**Band gaps of crystals that contain chlorine**

HSE06@PBE calculations in GPAW 26.7.0 gave the band gaps listed here for 11 crystals that contain chlorine. All crystal structures had been relaxed with another method, r2SCAN+D3(BJ), before these runs. The mean atomic mass is not a calculated result but follows from the formula.

```
crystal,mean atomic mass (u),band gap (eV)
Te3Cl2 (P2_1/c),91,1.856
HfCl4 (P2/c),64,5.447
BiSCl (Pnma),92,2.493
HfSnCl8 (P-1),58,3.915
ZrHfCl8 (P2),55,5.211
Bi4S4I3Cl (Pm),115,2.380
Bi2IClO2 (Pmn2_1),102,2.843
SrPbCl4 (P4/nmm),73,4.363
Bi2BrClO2 (P4mm),94,3.261
AlClO (Pmmn),26,7.437
Hg3Bi2S2Cl8 (C2/m),91,4.032
```

The largest band gap belongs to AlClO at 7.437 eV, the smallest band gap to Te3Cl2 at 1.856 eV. A higher mean atomic mass tends to go with a smaller band gap. One exception is Bi2IClO2 compared with Te3Cl2: a higher mean atomic mass (102 u against 91 u), but a larger band gap (2.843 eV against 1.856 eV). A further exception: with 73 u against 58 u, SrPbCl4 has a higher mean atomic mass than HfSnCl8, yet a larger band gap (4.363 eV against 3.915 eV). The 5 crystals that contain bismuth have a mean band gap of 3.002 eV, the others one of 4.705 eV.